Here I have collected density of states near the Fermi level and mean nearest-neighbour distance for 8 films with (10-10) faces. All values were calculated with PBEsol, using VASP 6.6.1.

```
crystal          crystal structure                     film  DOS within 0.2 eV of the Fermi level (states/eV per atom)  mean nearest-neighbour distance (Å)
BaMg2(10-10)                     –  11 Å, Mg at the surface                                                       0.97                                 3.30
Sc2Al(10-10)              P6_3/mmc                    8.4 Å                                                       1.01                                 2.83
Pd(10-10)                      hcp                   11.8 Å                                                       2.03                                 2.68
AlNi(10-10)                   R-3m                    6.2 Å                                                       0.62                                 2.41
Ni2P(10-10)                  P-62m                    5.0 Å                                                       0.56                                 2.21
TaNb2C3(10-10)               P-3m1                   10.9 Å                                                       0.38                                 2.12
HfTi2CN2(10-10)              P-3m1                   10.7 Å                                                       0.37                                 2.05
AlB3N4(10-10)                    –   9 Å, Al at the surface                                                       0.13                                 1.57
```

There is a tendency for density of states near the Fermi level and mean nearest-neighbour distance to go up together, with some exceptions. For Pd(10-10) and BaMg2(10-10) the order is different: Pd(10-10) has the higher density of states near the Fermi level (2.03 states/eV per atom versus 0.97 states/eV per atom), while its mean nearest-neighbour distance (2.68 Å) is smaller than that of BaMg2(10-10) (3.30 Å). Pd(10-10) has the highest density of states near the Fermi level here, at 2.03 states/eV per atom, and AlB3N4(10-10) the lowest, at 0.13 states/eV per atom.